# The density, formation energy and volume per atom of crystals that contain thallium

For 12 crystals that contain thallium I calculated the density, formation energy and volume per atom with PET-OMat-S, using UPET, and the following table sets out the results. The column with the mean atomic mass needs no calculation, since the formula already fixes it.

```
crystal              density (g/cm³)  formation energy (eV/atom)  mean atomic mass (u)  volume per atom (Å³)
Rb2LuTlCl6 (P4/mmm)             3.45                     -1.9464                 76.30                  36.7
Y3ZnTlP4 (P-43m)                4.00                     -0.8184                 73.37                  30.4
InTlAg2S4 (I-4)                 5.33                     -0.3008                 82.90                  25.8
In2Tl2IBr2Cl (P4mm)             5.65                     -0.8344                120.07                  35.3
Ga2TlSb3 (I-4m2)                5.96                     -0.0329                118.18                  32.9
GaTlTe2 (I4/mcm)                6.76                     -0.3810                132.33                  32.5
TlS (I4/mcm)                    7.08                     -0.2238                118.22                  27.7
Tl5AgSe3 (P-62m)                7.72                     -0.2410                151.85                  32.7
Cr4GaTlC2 (P-6m2)               8.54                      0.0150                 63.26                  12.3
InTl (R-3m)                     9.13                      0.0036                159.60                  29.0
Nb6InTl (Pm-3)                  9.50                      0.1086                109.58                  19.2
Tl3Fe (P4_2/mnm)               11.21                      0.2865                167.25                  24.8
```

On the whole, crystals with a higher formation energy have a smaller volume per atom, though the rule is not strict. Compare Ga2TlSb3 and Y3ZnTlP4. The formation energy is -0.0329 eV/atom for Ga2TlSb3 and -0.8184 eV/atom for Y3ZnTlP4, the volume per atom 32.9 Å³ and 30.4 Å³. Here the crystal with the higher formation energy has the larger volume per atom, contrary to the trend. At one end of the range in volume per atom stands Rb2LuTlCl6 with 36.7 Å³, at the other Cr4GaTlC2 with 12.3 Å³.